We calculate the volume per atom, elastic constant C33 and formation energy of 14 crystals that contain cadmium with rVV10, running the unnamed code, and collect the results in this table.

<table>
<tr><th>crystal</th><th>structure</th><th>volume per atom (Å³)</th><th>C33 (GPa)</th><th>formation energy (eV/atom)</th></tr>
<tr><td>La2MnCdO6</td><td>R-3</td><td>13.35</td><td>213</td><td>−2.680</td></tr>
<tr><td>SrCdPF</td><td>P4/nmm</td><td>20.56</td><td>71</td><td>−1.888</td></tr>
<tr><td>CaCdPF</td><td>P4/nmm</td><td>18.80</td><td>79</td><td>−1.810</td></tr>
<tr><td>CdGe2Cl6</td><td>P-3m1</td><td>25.75</td><td>26</td><td>−1.097</td></tr>
<tr><td>CdGe2Br6</td><td>P-3m1</td><td>29.84</td><td>28</td><td>−0.964</td></tr>
<tr><td>CdI2</td><td>R-3m</td><td>36.55</td><td>27</td><td>−0.913</td></tr>
<tr><td>CdPbPF</td><td>P4/nmm</td><td>20.86</td><td>68</td><td>−0.881</td></tr>
<tr><td>CdGe2I6</td><td>P-3m1</td><td>36.62</td><td>29</td><td>−0.785</td></tr>
<tr><td>Al2Cd2Se5</td><td>P-3m1</td><td>25.45</td><td>57</td><td>−0.659</td></tr>
<tr><td>CdSnS2</td><td>P4/mmm</td><td>23.24</td><td>122</td><td>−0.595</td></tr>
<tr><td>CdPSe3</td><td>R-3</td><td>25.45</td><td>34</td><td>−0.282</td></tr>
<tr><td>CdAsSe3</td><td>R-3</td><td>26.58</td><td>34</td><td>−0.184</td></tr>
<tr><td>ZnCdC2N4</td><td>R-3m</td><td>12.30</td><td>309</td><td>−0.030</td></tr>
<tr><td>CdCoSe2</td><td>P-4m2</td><td>24.25</td><td>25</td><td>−0.012</td></tr>
</table>

The elastic constant C33 ranges from 25 GPa for CdCoSe2 to 309 GPa for ZnCdC2N4. A larger volume per atom generally goes with a lower elastic constant C33 in this table. Compare CdGe2I6 with CdCoSe2: CdGe2I6 has a larger volume per atom (36.62 Å³ against 24.25 Å³), and still its elastic constant C33 is higher (29 GPa against 25 GPa).